**Computed values of maximum atomic spin moment and work function for films that contain oxygen**

For 8 films that contain oxygen, the maximum atomic spin moment and work function given below were calculated with PBE, using GPAW.

| crystal | crystal structure | film | max. spin moment of an atom (μB) | work function (eV) |
|---|---|---|---|---|
| MnO(110) | – | 9 Å, Mn at the surface | 4.26 | 3.46 |
| CrAgO2(10-10) | R-3m | 5.2 Å | 3.03 | 4.44 |
| BaSrMnO4(001) | – | 12 Å, Ba at the surface | 2.62 | 2.36 |
| NbVO4(100) | Imm2 | 8.0 Å | 1.70 | 4.33 |
| Sr2VO4(001) | I4/mmm | 6.4 Å | 0.70 | 1.85 |
| CeRuPO(100) | P4/nmm | 4.0 Å | 0.44 | 4.10 |
| Zn3CuO4(10-10) | – | 11 Å, Cu at the surface | 0.41 | 5.96 |
| TiNbO4(100) | I-4m2 | 7.9 Å | 0.00 | 3.80 |

For these crystals, the maximum atomic spin moment and the work function appear unrelated. The largest and smallest values of the work function are those of Zn3CuO4(10-10) (5.96 eV) and Sr2VO4(001) (1.85 eV).